This entry gives longitudinal speed of sound, melting point, Poisson's ratio and lattice parameter a for 11 crystals with the rock-salt structure. The values come from r2SCAN calculations in VASP. Melting was simulated with a machine-learned potential, and the result corrected to r2SCAN.

```
crystal  longitudinal speed of sound (km/s)  melting point (K)  Poisson's ratio  a (Å)
PbTe                                    3.1             1233.2           0.2445  6.524
KBr                                     3.2              907.0           0.2709  6.608
BaTe                                    3.3             2121.4           0.2511  7.087
PbS                                     3.7             1327.6           0.2665  5.975
YSe                                     4.8             2161.3           0.3173  5.759
KF                                      4.9             1045.5           0.2829  5.316
CaSe                                    5.2             2503.3           0.2112  5.943
SrS                                     5.3             2632.2           0.2262  6.048
CaS                                     6.8             2678.6           0.2096  5.701
MgS                                     7.7             2080.1           0.2098  5.193
CaO                                     8.2             2968.6           0.2159  4.806
```

The melting point follows the longitudinal speed of sound in most cases. A higher longitudinal speed of sound tends to mean a higher melting point. KF goes against this: its longitudinal speed of sound is higher than that of BaTe (4.9 km/s against 3.3 km/s), yet its melting point is lower (1045.5 K against 2121.4 K).

MgS and CaSe also break the trend. MgS has the higher longitudinal speed of sound (7.7 km/s against 5.2 km/s), but its melting point of 2080.1 K is lower than the 2503.3 K of CaSe. The 3 crystals that contain calcium have a mean melting point of 2716.8 K. The others have a mean melting point of 1688.5 K.